For 8 point defects in crystals that contain scandium, the gap between filled and empty levels and maximum atomic spin moment were calculated with LDA using Quantum ESPRESSO, and the results are given below.

```
crystal    crystal structure                                                                    defect  gap between filled and empty levels (eV)  max. spin moment of an atom (μB)
ScAlO3                   R3c                                                Ge-doped, cell of 40 atoms                                      0.07                              0.19
ScAlN2                   R3m                                                 C-doped, cell of 28 atoms                                      0.78                              0.44
YScAl2O6                  R3                                                Ge-doped, cell of 40 atoms                                      0.22                              0.14
ScZnGaO4                 R3m                                              Ga vacancy, cell of 27 atoms                                      0.00                              0.27
Sc2InN3                P-3m1  N interstitial, +3% biaxial strain in the (0001) plane, cell of 25 atoms                                      0.14                              0.17
Y2Sc3N5                 R-3m                                               Y vacancy, cell of 29 atoms                                      0.00                              0.10
Sc2AlInN4               P2/m       Mn-doped, −0.5% biaxial strain in the (001) plane, cell of 32 atoms                                      0.00                              1.85
ScIn3O6                   R3                                                Cd-doped, cell of 40 atoms                                      0.00                              0.11
```

In this table, the maximum atomic spin moment and the gap between filled and empty levels show no clear relation. For the 4 crystals that contain aluminium, the mean gap between filled and empty levels comes to 0.27 eV. The remaining crystals have a mean of 0.04 eV.